All values below come from WC calculations in Quantum ESPRESSO and give the minimum direct gap, electron affinity and ionisation energy of 13 films with (010) faces. A prior relaxation with PBEsol supplies the structures used here.

| crystal | crystal structure | film | minimum direct gap (eV) | electron affinity (eV) | ionisation energy (eV) |
|---|---|---|---|---|---|
| TiO2(010) | P2_1/c | 9.7 Å | 2.0 | 2.14 | 4.14 |
| Sc2TiSiO7(010) | Cm | 8.7 Å | 3.9 | 2.48 | 6.38 |
| PbCO3(010) | – | 8 Å, O at the surface | 3.6 | 3.26 | 6.82 |
| Pb3Se2C3O7(010) | – | 8 Å, Se at the surface | 1.8 | 3.38 | 5.11 |
| Pb3C3S2O7(010) | – | 8 Å, S at the surface | 2.2 | 3.41 | 5.62 |
| In2IBr(010) | Amm2 | 9.3 Å | 1.4 | 3.65 | 5.00 |
| PbTe(010) | – | 8 Å, Te at the surface | 0.5 | 4.18 | 4.73 |
| Pb2TeS(010) | – | 8 Å, S at the surface | 0.6 | 4.26 | 4.79 |
| SiGeN2O(010) | Cm | 8.9 Å | 2.0 | 4.61 | 6.57 |
| Al2B3P5(010) | Cm | 6.8 Å | 0.8 | 4.77 | 5.46 |
| GaIn3N4(010) | Cm | 8.6 Å | 0.6 | 4.87 | 5.44 |
| Au2S3(010) | Fdd2 | 10.6 Å | 0.3 | 4.89 | 5.20 |
| SnSiO4(010) | Cmmm | 12.9 Å | 1.6 | 5.80 | 7.30 |

Sorting by minimum direct gap roughly reverses the order by electron affinity: the larger the minimum direct gap, the smaller the electron affinity, on the whole. Compare SnSiO4(010) with PbTe(010): the minimum direct gap of SnSiO4(010) is larger at 1.6 eV (against 0.5 eV), but its electron affinity of 5.80 eV is larger than the 4.18 eV of PbTe(010). Another case: SiGeN2O(010) shows a larger minimum direct gap than In2IBr(010) does (2.0 eV and 1.4 eV), and still its electron affinity, at 4.61 eV, is larger than the 3.65 eV of In2IBr(010). Averaged over the 7 crystals that contain oxygen, the minimum direct gap is 2.4 eV. The others average 0.7 eV. Of all entries, Au2S3(010) shows the smallest minimum direct gap, 0.3 eV, and Sc2TiSiO7(010) the largest minimum direct gap, 3.9 eV.